## On the minimum direct gap and effective hole mass of crystals of three elements

In the table that follows, 13 crystals of three elements are listed together with their minimum direct gap and effective hole mass, as calculated with PBEsol in GPAW 26.7.0. All calculations were performed on structures that had been relaxed with rev-vdW-DF2 beforehand. It should be borne in mind that the mean atomic mass is determined by the chemical formula alone and was not calculated.

\begin{tabular}{lrrrr}
\hline
crystal & structure & mean atomic mass (u) & minimum direct gap (eV) & hole mass (mₑ) \\
\hline
In2PI & P-6m2 & 97 & 0.34 & 0.7 \\
In2PBr & P-6m2 & 85 & 0.42 & 0.9 \\
W4Te7Se & P3m1 & 142 & 0.67 & 1.3 \\
Al2PCl & P3m1 & 30 & 0.77 & 1.5 \\
Sn4SeS3 & Pm & 81 & 0.78 & 0.3 \\
Al2PN & P-6m2 & 25 & 0.84 & 1.3 \\
Ge2SeS & Pmn2\_1 & 64 & 1.01 & 0.3 \\
Ge2SeS & Pmc2\_1 & 64 & 1.02 & 0.4 \\
Ge4SeS3 & Pm & 58 & 1.08 & 0.5 \\
BaSnO2 & P4mm & 72 & 1.15 & 1.0 \\
GaSBr & Pmmn & 61 & 1.41 & 0.7 \\
GeSn3O4 & Cm & 62 & 1.61 & 1.1 \\
MgPbO2 & P4/nmm & 66 & 1.75 & 1.0 \\
\hline
\end{tabular}

Within this set of crystals, the mean atomic mass shows no evident dependence on the effective hole mass.